Computed density of states near the Fermi level and substitution energy for indium-doped crystals

The table below lists the density of states near the Fermi level and substitution energy of 17 indium-doped crystals, all calculated with PBE in SIESTA 5.4.2.

\begin{tabular}{lrrrr}
\hline
crystal & crystal structure & defect & DOS within 0.4 eV of the Fermi level (states/eV per atom) & substitution energy (eV) \\
\hline
Ge5Sn & P3m1 & In-doped, cell of 24 atoms & 0.12 & 0.28 \\
Li2ZnSi3 & P3m1 & In-doped, cell of 24 atoms & 0.16 & 0.02 \\
Si3Ge & R-3 & In-doped, cell of 32 atoms & 0.16 & 0.45 \\
Pt3IrSi4 & Pm & In-doped, cell of 32 atoms & 0.23 & 1.09 \\
NaAu2 & cubic Laves & In-doped, cell of 24 atoms & 0.27 & 0.06 \\
Ag6SnSb & Pmm2 & In-doped, cell of 32 atoms & 0.27 & -0.14 \\
ScTiN2 & Pmmn & In-doped, cell of 32 atoms & 0.28 & 5.38 \\
ZnAg2 & I4/mmm & In-doped, cell of 27 atoms & 0.28 & 0.26 \\
Li3Ag3Sn2 & Pmm2 & In-doped, cell of 32 atoms & 0.28 & 0.23 \\
MgAg & CsCl type & In-doped, cell of 32 atoms & 0.28 & 0.34 \\
HfTaAlC & P-3m1 & In-doped, cell of 32 atoms & 0.32 & 0.38 \\
LiAg & R-3m & In-doped, cell of 32 atoms & 0.33 & -0.10 \\
TiIrO4 & Cmmm & In-doped, cell of 24 atoms & 0.37 & -1.41 \\
TiN & rock salt & In-doped, cell of 32 atoms & 0.38 & 6.14 \\
Ti2AlN & P6\_3/mmc & In-doped, cell of 32 atoms & 0.46 & 0.56 \\
Ti2ZnPd & P4mm & In-doped, cell of 32 atoms & 0.68 & 0.30 \\
IrRu & R-3m & In-doped, cell of 32 atoms & 1.00 & 1.21 \\
\hline
\end{tabular}

Comparing the density of states near the Fermi level with the substitution energy, no clear trend emerges across these crystals. The substitution energy is highest for In-doped TiN (6.14 eV) and lowest for In-doped TiIrO4 (-1.41 eV). Averaged over the 3 crystals that contain nitrogen, the substitution energy is 4.03 eV. For the remaining crystals it is 0.21 eV.